# Calculated lattice parameter a and net spin moment per atom for crystals of space group P2_13

Below are 12 crystals of space group P2_13. For each, the table gives lattice parameter a and net spin moment per atom, calculated with PBEsol in VASP 6.6.1.

```
crystal   a (Å)  net moment per atom (μB)
FePb     5.2523                      1.07
CrGe     4.7002                      0.37
MnGa     4.7041                      1.02
LiMnF3   6.0939                      1.00
MnGe     4.6830                      0.94
MnSn     5.0823                      1.10
FeGe     4.5988                      0.51
GaFe     4.6496                      0.92
AlFe     4.6153                      0.72
MnSi     4.4716                      0.46
Fe3NiSi  6.0140                      1.30
MnPb     5.3796                      1.55
```

Lattice parameter a and net spin moment per atom tend to move together. Where the lattice parameter a is larger, the net spin moment per atom is mostly larger. Take CrGe and AlFe. CrGe has the larger lattice parameter a, 4.7002 Å against 4.6153 Å. But its net spin moment per atom is smaller, 0.37 μB against 0.72 μB. The 3 crystals that contain germanium have a mean net spin moment per atom of 0.61 μB. The others average 1.02 μB. At the top of the range is MnPb, with the largest net spin moment per atom: 1.55 μB. At the bottom is CrGe, with 0.37 μB. Replace one element by the next one down its group: MnSi 0.46 μB, MnGe 0.94 μB, MnSn 1.10 μB, MnPb 1.55 μB. Each step raises the net spin moment per atom.